The table lists the minimum direct gap and electron affinity of 16 films that contain aluminium, calculated with SCAN in VASP 6.6.1. Before these calculations, each structure was relaxed with PBE.

```
crystal             crystal structure                    film  minimum direct gap (eV)  electron affinity (eV)
VAlO4(100)                      I-4m2                   7.4 Å                     1.67                   6.808
Al2SbAs(11-20)                    R3m                   6.3 Å                     0.29                   5.028
Al2Ga3As3P2(11-20)                R3m                   6.0 Å                     0.68                   4.912
AlGa2Sb2As(100)                  Imm2                   8.6 Å                     0.59                   4.261
AlGa2As3(11-20)                  P3m1                  10.2 Å                     1.34                   4.238
Al2Ga3Sb2As3(100)               I-4m2                   4.2 Å                     1.15                   4.042
Al2InSb3(11-20)                  P3m1                   9.0 Å                     1.33                   3.996
Al2PN(11-20)                     P3m1                   8.7 Å                     1.50                   3.795
AlInSbAs(11-20)                   R3m                   4.4 Å                     1.83                   3.684
Al2In3As4P(11-20)                 R3m                   4.2 Å                     2.13                   3.595
LaLu2AlO6(11-20)                    –  8 Å, Al at the surface                     4.18                   2.869
AlN(11-20)                   wurtzite                   9.4 Å                     3.44                   2.642
NaAlO2(010)                    Pna2_1                  10.6 Å                     3.54                   2.448
Sc3AlN4(11-20)                   R-3m                   6.3 Å                     1.87                   2.341
Al2O3(0001)                      R-3c                   4.4 Å                     3.96                   1.938
ScAlN2(11-20)                    P3m1                  10.0 Å                     2.59                   1.863
```

For LaLu2AlO6(11-20) the minimum direct gap is 4.18 eV, the largest minimum direct gap listed. For Al2SbAs(11-20) it is 0.29 eV, the smallest minimum direct gap listed. A larger minimum direct gap mostly goes with a smaller electron affinity in this table. One case against the trend: for VAlO4(100) the minimum direct gap is 1.67 eV and the electron affinity is 6.808 eV, for Al2Ga3Sb2As3(100) the minimum direct gap is 1.15 eV and the electron affinity is 4.042 eV. The larger minimum direct gap here comes with the larger electron affinity. The mean minimum direct gap is 3.34 eV among the 4 crystals that contain oxygen and 1.56 eV among the others.